This table holds calculated distance to the site's neighbours, maximum gap near the Fermi level and change in volume per atom for 18 point defects in crystals that contain aluminium. The method was PBEsol, and the program was VASP.

```
crystal      crystal structure                      defect  mean distance to neighbours (Å)  max. gap near the Fermi level (eV)  change in volume (%)
Al3InSb4                 P-43m                      25% Ge                           2.5303                                0.67                  −5.2
Al3SbAs2                  Imm2   S-doped, cell of 30 atoms                           2.4681                                1.13                  −2.6
AlInO3                     R32  Si-doped, cell of 40 atoms                           1.8363                                2.20                  −1.7
AlGa2In2P5                 R3m  Ti-doped, cell of 30 atoms                           2.3842                                0.45                  −1.2
AlGaO3                     R-3                      25% Si                           1.8320                                3.51                  −0.8
Al5Sb2As2P                  Cm  Te-doped, cell of 30 atoms                           2.7187                                0.80                  −0.3
AlGa2InS6                   R3  Zn-doped, cell of 30 atoms                           2.5375                                1.11                   0.1
Al3Ga2InAs6                 Pm  Si-doped, cell of 24 atoms                           2.4356                                0.37                   0.1
AlGaIn2O6                   R3  Si-doped, cell of 40 atoms                           1.8353                                1.92                   0.2
Sc4AlN5                   I4/m  Sn-doped, cell of 30 atoms                           2.2145                                0.47                   0.3
Al7GaSb4As4                 Cm                    7.14% Cd                           2.6801                                0.21                   0.7
Al2In3As4P                 R3m  Cd-doped, cell of 30 atoms                           2.6222                                0.40                   1.0
Al3InB2N6                   P1                     16.7% O                           1.6202                                1.38                   1.5
ScAl6GaN8                 C2/m                     12.5% C                           2.0715                                2.23                   1.7
MgZnAl4O8                F-43m  Ge-doped, cell of 28 atoms                           2.0567                                2.98                   2.8
ScZnAlO4                   R3m  Sn-doped, cell of 28 atoms                           2.0839                                2.00                   4.6
AlGaIn3P5                 Imm2                      20% Se                           2.6532                                0.42                   5.0
AlP                   wurtzite                      25% Sn                           2.6185                                0.79                   7.9
```

Distance to the site's neighbours and change in volume per atom show no clear relation in this table. The 4 crystals that contain antimony have a mean change in volume per atom of −1.9 %, the others one of 1.5 %.